Each row is one of 18 crystals that contain rubidium. The columns give the longitudinal speed of sound, elastic constant C11 and minimum direct gap. These are calculated values, obtained with PBE in VASP.

```
crystal            structure  longitudinal speed of sound (km/s)  C11 (GPa)  minimum direct gap (eV)
Rb2SeBr6               Fm-3m                                2.06      14.62                     2.03
CsRbSnCl6              F-43m                                2.24      14.16                     2.61
Cs2RbGaF6              Fm-3m                                3.40      62.48                     5.91
CsRbF2                  R-3m                                3.05      37.00                     5.53
RbLi6BiO6               R-3m                                5.59     143.34                     1.50
CsRbH2                  R-3m                                2.60      19.61                     2.54
CsRb3I2Br2            I4/mmm                                2.25      22.39                     3.83
RbI                CsCl type                                2.18      26.08                     3.56
RbNbN2                  R-3m                                6.32     313.23                     1.26
RbLiS               P6_3/mmc                                4.29      55.54                     2.39
CsRbSnBr6              F-43m                                1.89      12.53                     1.38
CsRb3H2Br2            I4/mmm                                2.63      25.33                     3.00
RbKAu2               Heusler                                1.92      23.16                     1.44
CsRbAu2              Heusler                                1.73      20.22                     1.82
RbPb2PBr2              P-6m2                                2.78      38.28                     0.28
RbNaTa2O6             P4/mmm                                6.75     410.78                     2.30
Rb2SnBr6               Fm-3m                                2.02      13.68                     1.31
RbMgF3      cubic perovskite                                5.51     109.31                     7.13
```

The table shows a trend. Where the longitudinal speed of sound is higher, the elastic constant C11 is mostly higher. CsRbSnCl6 is an exception. Its longitudinal speed of sound is higher than that of RbKAu2 (2.24 km/s against 1.92 km/s). Yet its elastic constant C11 is lower: 14.16 GPa against 23.16 GPa. Mean longitudinal speed of sound: 2.27 km/s for the 6 crystals that contain bromine, 3.80 km/s for the others. The highest longitudinal speed of sound belongs to RbNaTa2O6 (6.75 km/s). The lowest longitudinal speed of sound belongs to CsRbAu2 (1.73 km/s).